The following table gives the onset of strong absorption, refractive index at 589 nm, refractive index at 193 nm and extinction coefficient at 589 nm for 11 crystals of two elements. The values are results of r2SCAN (shifted to the HSE06 gap) calculations run in VASP 6.6.1.

| crystal | onset of absorption above 10 per μm (eV) | refractive index at 589 nm | refractive index at 193 nm | extinction coefficient at 589 nm |
|---|---|---|---|---|
| MoSi2 (P6_222) | 1.68 | 6.1 | 3.1 | 1.40 |
| Al4C3 (R-3m) | 4.23 | 2.7 | 2.9 | 0.00 |
| WSi2 (P6_222) | 1.50 | 5.9 | 2.8 | 1.48 |
| Ga4C3 (R-3m) | 3.17 | 3.3 | 2.5 | 0.01 |
| AlN (wurtzite) | 6.74 | 2.0 | 2.5 | 0.00 |
| In2O3 (R-3c) | 3.87 | 2.0 | 2.2 | 0.00 |
| TiO2 (Pbca) | 4.41 | 2.5 | 1.9 | 0.00 |
| AlAs (wurtzite) | 3.57 | 3.1 | 1.7 | 0.00 |
| CdS (rock salt) | 3.45 | 2.9 | 1.6 | 0.00 |
| In3Os (P4_2/mnm) | 1.47 | 4.4 | 1.2 | 1.01 |
| InTe (I4/mcm) | 1.97 | 4.4 | 1.1 | 0.60 |

In general, the onset of strong absorption is lower where the refractive index at 589 nm is higher. The trend does not hold for all pairs. The refractive index at 589 nm of MoSi2 is higher than that of In3Os (6.1 against 4.4), but its onset of strong absorption is higher (1.68 eV against 1.47 eV). The onset of strong absorption ranges from 1.47 eV for In3Os to 6.74 eV for AlN. Taken as a group, the 3 crystals that contain aluminium have a mean onset of strong absorption of 4.85 eV, against 2.69 eV for the rest of the table.